### Films with (110) faces: calculated electron affinity, ionisation energy and minimum direct gap

The values below are electron affinity, ionisation energy and minimum direct gap of 10 films with (110) faces, computed with HSE06 as implemented in the unnamed code. The crystal structures were relaxed beforehand with a different method, PBEsol.

| crystal | crystal structure | film | electron affinity (eV) | ionisation energy (eV) | minimum direct gap (eV) |
|---|---|---|---|---|---|
| PbS(110) | rock salt | 14.6 Å | 4.0 | 4.5 | 0.52 |
| BaSrBiCl(110) | P4/mmm | 13.2 Å | 2.7 | 3.6 | 0.84 |
| YSc2N3(110) | I4/mmm | 9.3 Å | 2.7 | 3.7 | 1.00 |
| In5Sb2As3(110) | – | 11 Å, Sb at the surface | 3.8 | 4.8 | 1.05 |
| AlP(110) | zinc blende | 5.8 Å | 5.1 | 6.1 | 1.19 |
| In5As3P2(110) | – | 11 Å, P at the surface | 4.1 | 5.4 | 1.31 |
| GaP(110) | zinc blende | 15.4 Å | 4.0 | 5.8 | 2.41 |
| CuCl(110) | zinc blende | 9.4 Å | 3.7 | 6.4 | 2.75 |
| Ca3CdO4(110) | P4/mmm | 11.9 Å | 1.7 | 4.9 | 3.58 |
| TiO2(110) | I4_1/amd | 9.3 Å | 3.9 | 7.7 | 3.82 |

The ionisation energy generally follows the minimum direct gap: a larger minimum direct gap mostly comes with a higher ionisation energy. Against this tendency, Ca3CdO4(110) combines a larger minimum direct gap than AlP(110) (3.58 eV against 1.19 eV) with an ionisation energy that is lower (4.9 eV against 6.1 eV).